Results for point defects in crystals that contain sulfur: distance to the site's neighbours, maximum gap near the Fermi level and change in volume per atom

Here are 11 point defects in crystals that contain sulfur. For each one we give the distance to the site's neighbours, maximum gap near the Fermi level and change in volume per atom, calculated with PBEsol in VASP 6.6.1.

<table>
<tr><th>crystal</th><th>crystal structure</th><th>defect</th><th>mean distance to neighbours (Å)</th><th>max. gap near the Fermi level (eV)</th><th>change in volume (%)</th></tr>
<tr><td>Cu10Hg2Sb4S13</td><td>I-42m</td><td>Ca-doped, cell of 29 atoms</td><td>2.721</td><td>0.3</td><td>2.69</td></tr>
<tr><td>BaZrS3</td><td>Pnma</td><td>25% Bi</td><td>2.678</td><td>0.8</td><td>2.99</td></tr>
<tr><td>Zn4SeS3</td><td>Pm</td><td>6.25% In</td><td>2.629</td><td>1.3</td><td>2.76</td></tr>
<tr><td>Zn3Te2S</td><td>P3m1</td><td>16.7% Sb</td><td>2.576</td><td>0.5</td><td>1.49</td></tr>
<tr><td>Zn5SeS4</td><td>R3m</td><td>6.25% Cl</td><td>2.564</td><td>1.4</td><td>1.53</td></tr>
<tr><td>BeS2</td><td>Cccm</td><td>25% Lu, +4.5% biaxial strain in the (001) plane</td><td>2.490</td><td>0.8</td><td>8.85</td></tr>
<tr><td>CdS</td><td>zinc blende</td><td>Mo-doped, cell of 32 atoms</td><td>2.316</td><td>1.3</td><td>−0.91</td></tr>
<tr><td>ZnCd4Se2S3</td><td>R3m</td><td>8.33% Al</td><td>2.303</td><td>0.3</td><td>−0.50</td></tr>
<tr><td>SiSeS</td><td>P1</td><td>25% P</td><td>2.243</td><td>1.3</td><td>−3.77</td></tr>
<tr><td>Sr2MgSO6</td><td>Fm-3m</td><td>Li-doped, cell of 40 atoms</td><td>2.107</td><td>2.6</td><td>0.30</td></tr>
<tr><td>Fe2S3O12</td><td>R-3</td><td>Co-doped, cell of 34 atoms</td><td>1.980</td><td>0.5</td><td>−1.13</td></tr>
</table>

In most cases a larger distance to the site's neighbours goes with a larger change in volume per atom. Take Ca-doped Cu10Hg2Sb4S13 and BeS2 with 25% Lu. The distance to the site's neighbours of Ca-doped Cu10Hg2Sb4S13 is larger, 2.721 Å against 2.490 Å. But its change in volume per atom is smaller, 2.69 % against 8.85 %. BeS2 with 25% Lu has the largest change in volume per atom in the table, at 8.85 %. SiSeS with 25% P has the smallest change in volume per atom, at −3.77 %.